The table lists the electron affinity and ionisation energy of 13 films with (100) faces that contain selenium, calculated with r2SCAN in the unnamed code.

```
crystal	crystal structure	film	electron affinity (eV)	ionisation energy (eV)
PbSe2(100)	I4/mcm	6.4 Å	4.91	5.0
In2AgAsSe2(100)	I-4m2	8.5 Å	4.66	4.7
HgCdSe2(100)	Pmn2_1	11.0 Å	4.53	5.8
InAgSe2(100)	P4/nmm	3.9 Å	4.43	4.5
Cd2SeS(100)	P4/nmm	4.0 Å	4.17	5.4
Mg2Zn2HgSe5(100)	I-4m2	8.3 Å	4.01	5.7
BeAg2SnSe4(100)	I-4	8.8 Å	3.91	5.1
ZnCd2Se2S(100)	I-4m2	4.2 Å	3.57	5.9
Pb7Se2S5(100)	C2/m	8.2 Å	3.49	4.9
Zn5TeSe2S2(100)	Imm2	6.0 Å	3.49	5.4
Mg2CdSeS2(100)	Cmc2_1	12.3 Å	3.31	6.4
SnPb2Se3(100)	Immm	4.3 Å	3.24	4.9
Y10Se2O13(100)	–	11 Å, Se at the surface	3.20	4.9
```

Of all entries, PbSe2(100) has the largest electron affinity (4.91 eV) and Y10Se2O13(100) the smallest electron affinity (3.20 eV). Sorting the rows by electron affinity leaves the ionisation energy without any recognisable pattern. Averaged over the 3 crystals that contain silver, the electron affinity is 4.33 eV. For the rest it is 3.79 eV.